Calculated band gaps of crystals that contain sulfur

Listed here are 6 crystals that contain sulfur together with their band gaps. The calculations used CAM-B3LYP as implemented in VASP 6.6.1. The crystal structures were relaxed beforehand with PBEsol. Mean atomic masses come straight from the formulas, not from the calculations.

| crystal | structure | band gap (eV) | mean atomic mass (u) |
|---|---|---|---|
| Mg3Be2Se4S | I-4m2 | 7.279 | 43.9 |
| Be2Hg3Se4S | I-4m2 | 3.782 | 96.8 |
| Be2Cd3Se4S | I-4m2 | 5.310 | 70.3 |
| HgS | wurtzite | 2.917 | 116.3 |
| ScInAu2S4 | P222_1 | 4.730 | 85.2 |
| Zn3Be2Se4S | I-4m2 | 6.420 | 56.2 |

Of all entries, Mg3Be2Se4S has the largest band gap (7.279 eV) and HgS the smallest (2.917 eV). Sorted by mean atomic mass, the crystals stand in exactly the reverse of their order by band gap.